The table below lists the mean nearest-neighbour distance, surface energy and maximum atomic spin moment of 6 films with (111) faces, calculated with PBE in the unnamed plane-wave code.

```json
[
  {"crystal": "MnPt3(111)", "crystal structure": "Cu3Au type", "film": "9.1 Å", "mean nearest-neighbour distance (Å)": 2.74, "surface energy (J/m²)": 1.64, "max. spin moment of an atom (μB)": 4.0},
  {"crystal": "Fe3Ge(111)", "crystal structure": "Cu3Au type", "film": "4.2 Å", "mean nearest-neighbour distance (Å)": 2.47, "surface energy (J/m²)": 1.56, "max. spin moment of an atom (μB)": 2.4},
  {"crystal": "Co(111)", "crystal structure": "fcc", "film": "4.1 Å", "mean nearest-neighbour distance (Å)": 2.40, "surface energy (J/m²)": 2.05, "max. spin moment of an atom (μB)": 1.8},
  {"crystal": "VPt3(111)", "crystal structure": "Cu3Au type", "film": "11.3 Å", "mean nearest-neighbour distance (Å)": 2.67, "surface energy (J/m²)": 1.69, "max. spin moment of an atom (μB)": 1.4},
  {"crystal": "Cs2MoCl6(111)", "crystal structure": "Fm-3m", "film": "6.1 Å", "mean nearest-neighbour distance (Å)": 2.67, "surface energy (J/m²)": 0.06, "max. spin moment of an atom (μB)": 1.3},
  {"crystal": "Ni3Pt(111)", "crystal structure": "Cu3Au type", "film": "6.3 Å", "mean nearest-neighbour distance (Å)": 2.54, "surface energy (J/m²)": 1.78, "max. spin moment of an atom (μB)": 0.9}
]
```

Across these crystals, knowing the surface energy says little about the maximum atomic spin moment. No crystal here exceeds MnPt3(111) in maximum atomic spin moment, and none falls below Ni3Pt(111), whose value of 0.9 μB compares with 4.0 μB for MnPt3(111).